# Longitudinal speed of sound and shear modulus across crystals of space group Pm-3m

Let's look at 11 crystals of space group Pm-3m. We use Quantum ESPRESSO 7.5 with PBEsol to calculate their longitudinal speed of sound and shear modulus, and the table sums them up.

```
crystal   longitudinal speed of sound (km/s)  shear modulus (GPa)
Ca4TeSe3                                 4.7                   32
NaLi3I4                                  3.0                   13
HfTa3CN3                                 6.2                  174
Na3LiCl4                                 4.8                   17
Mg3PbS4                                  5.5                   43
Sc4BiSb3                                 4.3                   36
KLi3I4                                   2.9                   10
LiNi3H4                                  6.6                   78
La3TlC                                   3.8                   37
Sc4SbP3                                  6.4                   58
RbLi3I4                                  2.8                    9
```

Of all these crystals, RbLi3I4 shows the lowest longitudinal speed of sound at 2.8 km/s, while LiNi3H4 reaches 6.6 km/s, the highest longitudinal speed of sound here. The table shows a clear tendency. Crystals whose longitudinal speed of sound is higher mostly have a shear modulus that is higher too. Take Na3LiCl4 and La3TlC. The longitudinal speed of sound of Na3LiCl4 is higher, 4.8 km/s against 3.8 km/s, but its shear modulus, 17 GPa, is lower than that of La3TlC, 37 GPa. We get a mean longitudinal speed of sound of 2.9 km/s for the 3 crystals that contain iodine and 5.3 km/s for all the others. In the series NaLi3I4 3.0 km/s, KLi3I4 2.9 km/s, RbLi3I4 2.8 km/s, one element moves down its group, and the longitudinal speed of sound drops at every step.